**A look at density, formation energy and mean nearest-neighbour distance in crystals that contain tin**

Here are 11 crystals that contain tin, with their density, formation energy and mean nearest-neighbour distance as calculated with r2SCAN using the unnamed plane-wave code.

| crystal | structure | density (g/cm³) | formation energy (eV/atom) | mean nearest-neighbour distance (Å) |
|---|---|---|---|---|
| AlCuSnAs2 | Pmmm | 5.30 | 0.2080 | 2.603 |
| Si3Ge3Sn2 | Pm | 4.56 | 0.1192 | 2.456 |
| Ag5AuSn2 | Pmm2 | 10.73 | -0.0018 | 2.939 |
| Cu3Au5Sn8 | C2/m | 10.37 | -0.0920 | 2.698 |
| AuSnSb | Pmn2_1 | 9.38 | -0.1012 | 2.737 |
| Cd2GeSnAs4 | I-4 | 5.55 | -0.1772 | 2.521 |
| MoSnS4 | I-4 | 3.27 | -0.4103 | 2.279 |
| MoSnO5 | Pmc2_1 | 4.38 | -1.7146 | 1.834 |
| GeSnO4 | Immm | 6.61 | -1.7931 | 1.924 |
| TiSnPb2O6 | P4/mmm | 8.73 | -2.0313 | 2.137 |
| Si3SnO8 | C2/m | 5.23 | -2.5256 | 1.801 |

Ag5AuSn2 tops the list for mean nearest-neighbour distance with 2.939 Å, while Si3SnO8 comes last with 1.801 Å. As a rule, formation energy and mean nearest-neighbour distance rise together in this table. Si3Ge3Sn2 and AuSnSb go against this tendency. Si3Ge3Sn2 has the higher formation energy (0.1192 eV/atom against -0.1012 eV/atom), yet its mean nearest-neighbour distance is smaller than that of AuSnSb: 2.456 Å compared with 2.737 Å.

Whether all of these crystals can be made is a question such calculations do not answer, and a few exist only on paper.